Crystals of three elements: density, band gap and mean nearest-neighbour distance

Listed are 9 crystals of three elements and their density, band gap and mean nearest-neighbour distance. The calculations used r2SCAN+D3(BJ)-ATM and were carried out in the unnamed code. The mean atomic mass is not a calculated result. It follows from the chemical formula.

```
crystal,density (g/cm³),band gap (eV),mean atomic mass (u),mean nearest-neighbour distance (Å)
Si2SnO6 (C2),3.639,4.1,30.10,1.651
B2AsN (P-4m2),4.844,0.2,27.64,1.777
YTaO4 (P2_1),7.848,3.6,55.64,2.034
GaIn3O6 (R32),7.125,2.0,51.02,2.074
K2PdC2 (P-3m1),2.963,1.6,41.73,2.092
ZrTa3C4 (Pm-3m),12.367,0.0,85.26,2.254
Na3LiH4 (Pm-3m),1.358,4.1,9.99,2.303
ReMo3S8 (P-6m2),5.588,0.0,60.88,2.399
Nb2Br7Cl (Cm),4.487,1.1,78.06,2.519
```

ZrTa3C4 has the highest density in the table, 12.367 g/cm³. The lowest density belongs to Na3LiH4, at 1.358 g/cm³. Crystals with a higher density tend to have a higher mean atomic mass as well. Compare GaIn3O6 with Nb2Br7Cl. With 7.125 g/cm³ against 4.487 g/cm³, GaIn3O6 has the higher density. Its mean atomic mass, however, is lower, at 51.02 u against 78.06 u. The volume per atom explains the difference. For Nb2Br7Cl it is 28.888 Å³, for GaIn3O6 it is 11.890 Å³. That is enough to make Nb2Br7Cl the less dense crystal, even with its heavier atoms.